For 8 films that contain silicon, the density of states near the Fermi level and work function were computed with PBEsol in GPAW 26.7.0. The table shows them. The crystal structures had been relaxed with PBE before these calculations.

```
crystal	crystal structure	film	DOS within 0.2 eV of the Fermi level (states/eV per atom)	work function (eV)
VSi2(0001)	P6_222	6.4 Å	1.10	4.26
TaSi2(0001)	P6_222	11.0 Å	0.74	4.27
ZrSi(010)	Cmcm	10.0 Å	0.80	3.29
Pd2SiGe(100)	Pmn2_1	8.7 Å	0.41	4.69
WMoSi4(100)	Cmmm	6.8 Å	0.65	4.35
TiSi2(001)	Cmcm	5.4 Å	0.50	4.49
CoAuSi2(100)	Pmn2_1	10.5 Å	0.52	4.65
TiTaSi4(001)	–	9 Å, Ta at the surface	0.69	4.25
```

The density of states near the Fermi level is highest for VSi2(0001) (1.10 states/eV per atom) and lowest for Pd2SiGe(100) (0.41 states/eV per atom). As a tendency, a larger work function goes with a lower density of states near the Fermi level. VSi2(0001) and ZrSi(010) go against this. The work function of VSi2(0001) is larger (4.26 eV against 3.29 eV), but its density of states near the Fermi level is higher (1.10 states/eV per atom against 0.80 states/eV per atom).